We calculated the minimum direct gap, ionisation energy and electron affinity for 8 films that contain cadmium with r2SCAN+D4 in VASP, and the results are listed below. Before these calculations, the crystal structures had been relaxed with a different method, r2SCAN.

```
crystal         crystal structure    film  minimum direct gap (eV)  ionisation energy (eV)  electron affinity (eV)
CsCdBr3(10-10)           P6_3/mmc  19.8 Å                      3.7                   6.079                     2.4
MgCdS2(11-20)                 R3m   8.1 Å                      2.9                   6.538                     3.6
CdP2(010)                  Pna2_1  11.0 Å                      1.1                   4.935                     3.8
CdTe(10-10)              wurtzite  11.9 Å                      1.7                   5.541                     3.9
Cd2TeSe(100)               P4/nmm   4.2 Å                      1.0                   4.955                     4.0
ZnCd2SeS2(100)              I-4m2   8.1 Å                      1.9                   5.972                     4.0
HgCdTe2(110)               Pmc2_1  11.9 Å                      1.1                   5.310                     4.2
CdSe(10-10)              wurtzite  14.9 Å                      1.4                   5.963                     4.5
```

Crystals with a higher ionisation energy mostly have a larger minimum direct gap as well. The trend is not followed by MgCdS2(11-20) and CsCdBr3(10-10). The ionisation energy of MgCdS2(11-20) is higher (6.538 eV, against 6.079 eV for CsCdBr3(10-10)), while the minimum direct gap of MgCdS2(11-20), at 2.9 eV, is smaller than the 3.7 eV of CsCdBr3(10-10). The 3 crystals that contain tellurium have a mean ionisation energy of 5.269 eV. For the others, the mean is 5.897 eV.